Calculations with PBE in FLEUR gave the maximum atomic spin moment and density of states near the Fermi level of the 10 point defects in crystals that contain palladium listed here. The crystal structures had been relaxed beforehand with PBEsol.

| crystal | crystal structure | defect | max. spin moment of an atom (μB) | DOS within 0.4 eV of the Fermi level (states/eV per atom) |
|---|---|---|---|---|
| FeCoNiPd | Pmmm | 25% Ag | 2.922 | 0.93 |
| CoPd | P3m1 | 25% Fe | 2.883 | 0.94 |
| AlFeCu3Pd3 | P-4m2 | 16.7% Ga | 3.103 | 0.62 |
| Co4PdPt3 | Cmmm | 16.7% Ni | 1.873 | 1.16 |
| MnFePdSi | F-43m | 25% Pt | 3.146 | 0.46 |
| Co2Pd | Immm | 25% Ni | 1.891 | 1.03 |
| Ni5Pd2Pt | P4/mmm | 25% Fe | 2.915 | 1.29 |
| Fe6Co3Ni2Pd | Cmmm | 16.7% Ru | 2.639 | 1.09 |
| NiPd | R-3m | 6.25% In | 0.818 | 1.38 |
| FePd | R-3m | 6.25% Ni | 2.929 | 0.92 |

The density of states near the Fermi level ranged from 0.46 states/eV per atom for MnFePdSi with 25% Pt to 1.38 states/eV per atom for NiPd with 6.25% In. A higher density of states near the Fermi level mostly went together with a smaller maximum atomic spin moment. An exception was Ni5Pd2Pt with 25% Fe: its density of states near the Fermi level of 1.29 states/eV per atom was higher than the 1.03 states/eV per atom of Co2Pd with 25% Ni, yet its maximum atomic spin moment, 2.915 μB, was larger than that of Co2Pd with 25% Ni, 1.891 μB. Taken separately, the 5 crystals that contain iron averaged 0.80 states/eV per atom in density of states near the Fermi level, while the others averaged 1.16 states/eV per atom.